The table below lists the electron affinity and surface energy of 9 films that contain lead, all calculated with PBE in GPAW.

| crystal | crystal structure | film | electron affinity (eV) | surface energy (J/m²) |
|---|---|---|---|---|
| Na2MgPb(10-10) | P6_3/mmc | 4.5 Å | 2.5 | 0.41 |
| Pb5Se2S3(010) | Immm | 6.1 Å | 3.0 | 0.10 |
| TiSnPb2O6(010) | Amm2 | 8.0 Å | 3.2 | 0.50 |
| K2Pb2SbP(11-20) | P3m1 | 8.9 Å | 3.2 | 0.32 |
| SnPb2SeS2(010) | Cm | 8.5 Å | 3.2 | 0.30 |
| SnPbSe2(11-20) | R-3m | 8.7 Å | 3.7 | 0.20 |
| WPbO4(001) | I4_1/a | 12.2 Å | 4.1 | 0.23 |
| PbSe(110) | rock salt | 15.4 Å | 4.3 | 0.37 |
| GePbO4(010) | Cmmm | 13.7 Å | 7.3 | 0.63 |

No crystal in the table has an electron affinity above that of GePbO4(010) (7.3 eV) or below that of Na2MgPb(10-10) (2.5 eV). Do not look for a trend between the electron affinity and the surface energy here, because the table does not show one.